Calculated density and mean nearest-neighbour distance (method PBEsol, code VASP) are tabulated for 11 crystals of space group Pm-3m. The mean atomic mass is not a result of the calculations. It follows from the formula.

```json
[
  {"crystal": "BaPb3Te4", "density (g/cm³)": 7.4, "mean atomic mass (u)": 158.67, "mean nearest-neighbour distance (Å)": 3.293},
  {"crystal": "SrPb3Te4", "density (g/cm³)": 7.4, "mean atomic mass (u)": 152.45, "mean nearest-neighbour distance (Å)": 3.246},
  {"crystal": "CaPb3Te4", "density (g/cm³)": 7.4, "mean atomic mass (u)": 146.51, "mean nearest-neighbour distance (Å)": 3.209},
  {"crystal": "La3GaBr3", "density (g/cm³)": 5.5, "mean atomic mass (u)": 103.74, "mean nearest-neighbour distance (Å)": 3.020},
  {"crystal": "Sn4TeSe3", "density (g/cm³)": 6.3, "mean atomic mass (u)": 104.92, "mean nearest-neighbour distance (Å)": 3.017},
  {"crystal": "HgPb3S4", "density (g/cm³)": 8.1, "mean atomic mass (u)": 118.80, "mean nearest-neighbour distance (Å)": 2.900},
  {"crystal": "LaLu3S4", "density (g/cm³)": 8.1, "mean atomic mass (u)": 99.01, "mean nearest-neighbour distance (Å)": 2.731},
  {"crystal": "ZrIn3CN3", "density (g/cm³)": 8.0, "mean atomic mass (u)": 61.21, "mean nearest-neighbour distance (Å)": 2.336},
  {"crystal": "Nb4N", "density (g/cm³)": 8.3, "mean atomic mass (u)": 77.13, "mean nearest-neighbour distance (Å)": 2.303},
  {"crystal": "Li8TeO3", "density (g/cm³)": 2.8, "mean atomic mass (u)": 19.26, "mean nearest-neighbour distance (Å)": 2.195},
  {"crystal": "Ru4N", "density (g/cm³)": 11.3, "mean atomic mass (u)": 83.66, "mean nearest-neighbour distance (Å)": 2.135}
]
```

A higher mean atomic mass mostly goes with a larger mean nearest-neighbour distance. Compare HgPb3S4 and La3GaBr3: mean atomic mass 118.80 u and 103.74 u, mean nearest-neighbour distance 2.900 Å and 3.020 Å. Despite the higher mean atomic mass, HgPb3S4 has the smaller mean nearest-neighbour distance. A further exception: Ru4N has the higher mean atomic mass (83.66 u against 61.21 u for ZrIn3CN3), yet its mean nearest-neighbour distance is smaller (2.135 Å against 2.336 Å). In the series CaPb3Te4 3.209 Å, SrPb3Te4 3.246 Å, BaPb3Te4 3.293 Å, one element moves down its group, and the mean nearest-neighbour distance rises at each step.